Computed values of shear modulus, longitudinal speed of sound and density across crystals that contain oxygen

Calculations with CHGNet 0.3.0 in the chgnet package were carried out for 14 crystals that contain oxygen. The table gives the resulting shear modulus, longitudinal speed of sound and density. The column for mean atomic mass is computed from the formula of each crystal and is independent of the method used.

| crystal | structure | mean atomic mass (u) | shear modulus (GPa) | longitudinal speed of sound (km/s) | density (g/cm³) |
|---|---|---|---|---|---|
| WMo3O12 | Im-3m | 41.5 | 99 | 8.189 | 4.826 |
| Ga2O3 | R-3c | 37.5 | 54 | 6.452 | 6.206 |
| Sr2NbSnO6 | P4/mmm | 48.3 | 58 | 6.288 | 5.809 |
| MgCdO2 | P4/mmm | 42.2 | 49 | 6.010 | 5.843 |
| BaSrHf2O6 | P4/mmm | 67.8 | 80 | 5.832 | 7.737 |
| MnCuO2 | P4/mmm | 37.6 | 37 | 5.566 | 5.972 |
| BaCaHf2O6 | Pmm2 | 63.0 | 63 | 5.559 | 7.222 |
| Li2TiCoO4 | C2/m | 23.1 | 28 | 5.476 | 4.094 |
| VWO5 | Pmn2_1 | 45.0 | 33 | 5.361 | 5.555 |
| Sr3TeO6 | R-3 | 48.6 | 37 | 5.281 | 5.207 |
| MgCdCo4O6 | P3m1 | 39.0 | 19 | 4.927 | 4.990 |
| K2La2V3O10 | I4/mmm | 39.3 | 28 | 4.671 | 4.903 |
| K4ZrCO6 | Imm2 | 29.6 | 11 | 4.269 | 2.651 |
| GeO2 | P4_12_12 | 34.9 | 20 | 3.506 | 3.814 |

The highest longitudinal speed of sound in the table belongs to WMo3O12 (8.189 km/s), the lowest to GeO2 (3.506 km/s). In general, the longitudinal speed of sound is higher where the shear modulus is higher, with some exceptions. Not every pair follows the trend, however. BaSrHf2O6 has a higher shear modulus than Ga2O3, with 80 GPa compared with 54 GPa, but its longitudinal speed of sound of 5.832 km/s is lower than the 6.452 km/s of Ga2O3.